# A look at densities in crystals of space group Pm-3m

For 12 crystals of space group Pm-3m, the densities listed here come from calculations with revPBE, carried out in VASP. The mean atomic mass listed in the table is not a result of the calculations. It follows directly from the chemical formula.

<table>
<tr><th>crystal</th><th>density (g/cm³)</th><th>mean atomic mass (u)</th></tr>
<tr><td>Li</td><td>0.54</td><td>6.9</td></tr>
<tr><td>C</td><td>3.57</td><td>12.0</td></tr>
<tr><td>As</td><td>6.04</td><td>74.9</td></tr>
<tr><td>Sr3SnO</td><td>4.61</td><td>79.5</td></tr>
<tr><td>Rb</td><td>1.32</td><td>85.5</td></tr>
<tr><td>Cd</td><td>6.57</td><td>112.4</td></tr>
<tr><td>In</td><td>6.23</td><td>114.8</td></tr>
<tr><td>Te</td><td>6.34</td><td>127.6</td></tr>
<tr><td>Hf</td><td>11.71</td><td>178.5</td></tr>
<tr><td>Re</td><td>18.01</td><td>186.2</td></tr>
<tr><td>Au</td><td>15.37</td><td>197.0</td></tr>
<tr><td>Tl</td><td>9.38</td><td>204.4</td></tr>
</table>

At one end of the range stands Re, whose density of 18.01 g/cm³ is the highest here. At the other end is Li, with 0.54 g/cm³. As a rule, crystals with a higher density here also have a higher mean atomic mass, though the pattern is not without exceptions. As and Rb go against the tendency: As has the higher density of the two (6.04 g/cm³ against 1.32 g/cm³), while its mean atomic mass is lower (74.9 u against 85.5 u). At first sight it seems odd that Rb is the less dense of the two, since its atoms are heavier than those of As. The explanation lies in space: each atom of Rb takes up 107.7 Å³ on average, against 20.6 Å³ for As, and that more than offsets the extra mass. The same kind of departure appears for Re and Tl. Here Re is the crystal with the higher density, at 18.01 g/cm³ rather than 9.38 g/cm³, but its mean atomic mass, 186.2 u, is lower than the 204.4 u of Tl. Density is mean atomic mass divided by volume per atom, so heavier atoms do not guarantee a denser crystal if they are spread out enough. That is what happens with Tl: its volume per atom is 36.2 Å³, while that of Re is 17.2 Å³.

It is typical for revPBE to give slightly larger volumes than measured, and the densities are correspondingly a little too low.